# Calculated volume per atom and minimum direct gap of crystals that contain lutetium

Please find below the volume per atom and minimum direct gap of 13 crystals that contain lutetium, which I calculated with WC in SIESTA. I should add that the mean atomic mass comes from the formula, not from the calculations.

| crystal | structure | volume per atom (Å³) | minimum direct gap (eV) | mean atomic mass (u) |
|---|---|---|---|---|
| LuSiO | R-3m | 15.999 | 1.07 | 73.02 |
| LuYBi2O6 | P3m1 | 14.241 | 1.81 | 77.78 |
| LuBSe3 | R-3c | 23.735 | 1.94 | 84.54 |
| LaLuO3 | I4/mcm | 14.400 | 2.26 | 72.38 |
| Lu3NbO7 | Cmmm | 12.830 | 2.43 | 66.35 |
| NaLuTi2O6 | Amm2 | 11.421 | 2.79 | 38.97 |
| LuScO3 | C2/m | 12.934 | 3.81 | 53.58 |
| LuTaO4 | C2/c | 11.715 | 4.00 | 69.99 |
| La2LuYO6 | P3m1 | 14.521 | 4.15 | 63.77 |
| LuTaO4 | P2/c | 11.718 | 4.21 | 69.99 |
| Lu2ScAlO6 | R3 | 11.654 | 4.50 | 51.79 |
| LuF3 | ReO3 type | 19.402 | 6.69 | 57.99 |
| LuF3 | P-3m1 | 13.869 | 7.10 | 57.99 |

- Of the crystals in the table, LuF3 (P-3m1) has the largest minimum direct gap, at 7.10 eV, and LuSiO has the smallest minimum direct gap, at 1.07 eV.
- There is a general tendency for the mean atomic mass to be lower where the minimum direct gap is larger.
- For LuTaO4 (P2/c) and NaLuTi2O6 the tendency is reversed. The minimum direct gap is 4.21 eV for LuTaO4 (P2/c) and 2.79 eV for NaLuTi2O6, while the mean atomic mass is 69.99 u and 38.97 u, so that the mean atomic mass of LuTaO4 (P2/c) is higher despite its larger minimum direct gap.
- The mean minimum direct gap is 3.10 eV for the 10 crystals that contain oxygen, against 5.24 eV for the rest.